Listed below are 10 crystals of space group R3m with their Poisson's ratio and density. All values were computed with SevenNet-0 using SevenNet.

| crystal | Poisson's ratio | density (g/cm³) |
|---|---|---|
| Ca2ClF3 | 0.30 | 2.77 |
| AlB4N5 | 0.28 | 3.41 |
| Al4SbAs2P | 0.32 | 3.52 |
| Ga7As2P5 | 0.32 | 4.36 |
| Ga2AsP | 0.31 | 4.59 |
| BaZrO2 | 0.38 | 5.14 |
| GaIn6Sb7 | 0.35 | 5.37 |
| NaFe4BiO8 | 0.37 | 5.54 |
| CdPbTeSe | 0.35 | 7.51 |
| ZrHf2TiN4 | 0.33 | 10.13 |

Where the Poisson's ratio is higher, the density is mostly higher too. The trend does not hold for BaZrO2 against ZrHf2TiN4. Although BaZrO2 has a higher Poisson's ratio, 0.38 compared with 0.33, its density of 5.14 g/cm³ is lower than the 10.13 g/cm³ of ZrHf2TiN4. The highest Poisson's ratio in the table belongs to BaZrO2 (0.38), the lowest to AlB4N5 (0.28).